### A table of elastic constant C12, elastic constant C11 and Debye temperature for crystals of space group Fm-3m

This table lists the elastic constant C12, elastic constant C11 and Debye temperature of 8 crystals of space group Fm-3m. All values were calculated with MACE-MPA-0 in MACE 0.3.16.

```json
[
  {"crystal": "FeIr7", "C12 (GPa)": 259, "C11 (GPa)": 603.07, "elastic Debye temperature (K)": 441.94},
  {"crystal": "K2NbSbO6", "C12 (GPa)": 60, "C11 (GPa)": 327.07, "elastic Debye temperature (K)": 655.34},
  {"crystal": "Ba2TiSnO6", "C12 (GPa)": 88, "C11 (GPa)": 255.30, "elastic Debye temperature (K)": 520.82},
  {"crystal": "Mg7Ta", "C12 (GPa)": 45, "C11 (GPa)": 63.90, "elastic Debye temperature (K)": 320.14},
  {"crystal": "Mg7Nb", "C12 (GPa)": 44, "C11 (GPa)": 58.83, "elastic Debye temperature (K)": 351.42},
  {"crystal": "Na2PtH6", "C12 (GPa)": 23, "C11 (GPa)": 56.49, "elastic Debye temperature (K)": 322.28},
  {"crystal": "Mg7V", "C12 (GPa)": 36, "C11 (GPa)": 52.02, "elastic Debye temperature (K)": 364.78},
  {"crystal": "Rb2TeBr6", "C12 (GPa)": 7, "C11 (GPa)": 13.61, "elastic Debye temperature (K)": 106.91}
]
```

A rough rule holds in this set. A higher Debye temperature tends to come with a higher elastic constant C12. Treat it as a tendency only. The trend does not hold for every pair. Compare K2NbSbO6 with FeIr7. The Debye temperature of K2NbSbO6 is 655.34 K, that of FeIr7 is 441.94 K. But the elastic constant C12 of K2NbSbO6 is lower, at 60 GPa against 259 GPa. Look also at Mg7V and Mg7Ta. Here Mg7V has the higher Debye temperature of the two, with 364.78 K against 320.14 K. Still, its elastic constant C12 of 36 GPa is lower than the 45 GPa found for Mg7Ta. Which crystal has the highest Debye temperature? It is K2NbSbO6, at 655.34 K. The lowest belongs to Rb2TeBr6, at 106.91 K.